Values: mean nearest-neighbour distance, minimum direct gap and density of 11 crystals of space group I-4m2, obtained from PBE calculations run in Quantum ESPRESSO. Unlike the other columns, the mean atomic mass is fixed by the formula.

| crystal | mean atomic mass (u) | mean nearest-neighbour distance (Å) | minimum direct gap (eV) | density (g/cm³) |
|---|---|---|---|---|
| Al3Ga2Sb5 | 83 | 2.693 | 0.5 | 4.6 |
| Cd3Se2S | 88 | 2.630 | 0.6 | 5.1 |
| Sc2InBN4 | 34 | 1.861 | 0.7 | 5.0 |
| Al3Ga2As5 | 60 | 2.482 | 1.0 | 4.2 |
| Al3Ga2P5 | 38 | 2.383 | 1.6 | 3.0 |
| TaSi2BiO8 | 48 | 1.748 | 1.8 | 6.7 |
| Al2Ga3N5 | 33 | 1.938 | 2.3 | 4.9 |
| La2Ti3ZnO10 | 40 | 1.989 | 2.3 | 5.3 |
| ZrTiSi2O8 | 27 | 1.712 | 2.6 | 4.2 |
| ZrHfTi2O8 | 41 | 1.862 | 3.5 | 5.5 |
| AlB2N3 | 15 | 1.654 | 3.6 | 3.4 |

Where the minimum direct gap is larger, the mean nearest-neighbour distance tends to be smaller. Compare La2Ti3ZnO10 and Sc2InBN4: the minimum direct gap is 2.3 eV against 0.7 eV, so larger for La2Ti3ZnO10, but the mean nearest-neighbour distance of La2Ti3ZnO10, 1.989 Å, is larger than the 1.861 Å of Sc2InBN4. The 3 crystals that contain titanium have a mean minimum direct gap of 2.8 eV, the others one of 1.5 eV. The minimum direct gap ranges from 0.5 eV for Al3Ga2Sb5 to 3.6 eV for AlB2N3.